Point defects in crystals that contain protactinium compared by density of states near the Fermi level, change in volume per atom and distance to the site's neighbours

For a first look at point defects in crystals that contain protactinium, the table shows the density of states near the Fermi level, change in volume per atom and distance to the site's neighbours of 6 of them, as calculated with PBEsol in the unnamed code.

| crystal | crystal structure | defect | DOS within 0.4 eV of the Fermi level (states/eV per atom) | change in volume (%) | mean distance to neighbours (Å) |
|---|---|---|---|---|---|
| Pa3Sb4 | I-43d | La-doped, cell of 28 atoms | 2.09 | 1.2 | 3.2014 |
| Pa | fcc | La-doped, cell of 27 atoms | 1.90 | 0.6 | 3.2535 |
| PaIr3 | P4/mmm | Ag-doped, +2.4% biaxial strain in the (001) plane, cell of 32 atoms | 0.56 | 0.0 | 2.9048 |
| PaN | rock salt | Y-doped, cell of 54 atoms | 0.75 | −0.2 | 2.4447 |
| PaPt3 | P6_3/mmc | Zr-doped, cell of 24 atoms | 0.50 | −1.5 | 2.8839 |
| PaSO | half-Heusler | N-doped, cell of 24 atoms | 1.45 | −1.9 | 2.2228 |

As a general tendency, the change in volume per atom is larger where the distance to the site's neighbours is larger. La-doped Pa and La-doped Pa3Sb4 go against this. With 3.2535 Å, La-doped Pa has the larger distance to the site's neighbours (for La-doped Pa3Sb4 it is 3.2014 Å), but the change in volume per atom of La-doped Pa, 0.6 %, is smaller than that of La-doped Pa3Sb4, 1.2 %. Ag-doped PaIr3 and Zr-doped PaPt3 are close in distance to the site's neighbours, 2.9048 Å against 2.8839 Å, yet they differ clearly in change in volume per atom, 0.0 % against −1.5 %.